### Calculated values: mean nearest-neighbour distance and surface energy of films with (11-20) faces that contain silver

The table lists the calculated mean nearest-neighbour distance and surface energy of 7 films with (11-20) faces that contain silver, obtained with EAM in LAMMPS 22 Jul 2025.

| crystal | crystal structure | film | mean nearest-neighbour distance (Å) | surface energy (J/m²) |
|---|---|---|---|---|
| Ag(11-20) | hcp | 4.4 Å | 2.792 | 0.76 |
| AlAg(11-20) | R-3m | 8.8 Å | 2.783 | 1.12 |
| AgAu(11-20) | WC type | 8.6 Å | 2.747 | 1.12 |
| Ag3Pd(11-20) | P-6m2 | 4.2 Å | 2.732 | 1.25 |
| AgW2(11-20) | CdI2 type | 6.9 Å | 2.721 | 1.75 |
| CoAg(11-20) | WC type | 9.5 Å | 2.540 | 1.23 |
| Cu2Ag(11-20) | P-3m1 | 4.0 Å | 2.532 | 1.43 |

In general, the surface energy is lower for crystals whose mean nearest-neighbour distance is larger. Ag3Pd(11-20) runs against this tendency: its mean nearest-neighbour distance is larger than that of CoAg(11-20) (2.732 Å vs. 2.540 Å), but its surface energy is higher (1.25 J/m² vs. 1.23 J/m²). Ag(11-20) has the largest mean nearest-neighbour distance in the table (2.792 Å), and Cu2Ag(11-20) has the smallest mean nearest-neighbour distance (2.532 Å).